### Table of density of states near the Fermi level, layer spacing and mean nearest-neighbour distance for sheets that contain sulfur

With PBE+D3(BJ) in VASP, we calculate the density of states near the Fermi level, layer spacing and mean nearest-neighbour distance of 8 sheets that contain sulfur and list them below.

```
crystal         form  DOS within 0.2 eV of the Fermi level (states/eV per atom)  layer spacing (Å)  mean nearest-neighbour distance (Å)
MoSO        2 layers                                                       0.55               7.84                                 2.25
GaCuTeS     2 layers                                                       0.47               7.56                                 2.39
AuSbS2      2 layers                                                       0.28               3.80                                 2.50
ReTeS       2 layers                                                       0.81               6.63                                 2.50
TiTeS       3 layers                                                       0.44               6.13                                 2.52
Pt2Te2SeS   2 layers                                                       0.31               9.82                                 2.58
ZrSnSe2S2   2 layers                                                       0.17               5.94                                 2.61
Hf3Te3Se2S  2 layers                                                       0.22               6.37                                 2.69
```

On the whole, the crystals with the larger mean nearest-neighbour distance have the lower density of states near the Fermi level. Compare ReTeS and GaCuTeS. The mean nearest-neighbour distance of ReTeS is larger, 2.50 Å against 2.39 Å, but its density of states near the Fermi level is higher: 0.81 states/eV per atom against 0.47 states/eV per atom. We find the largest mean nearest-neighbour distance for Hf3Te3Se2S, at 2.69 Å, and the smallest mean nearest-neighbour distance for MoSO, at 2.25 Å.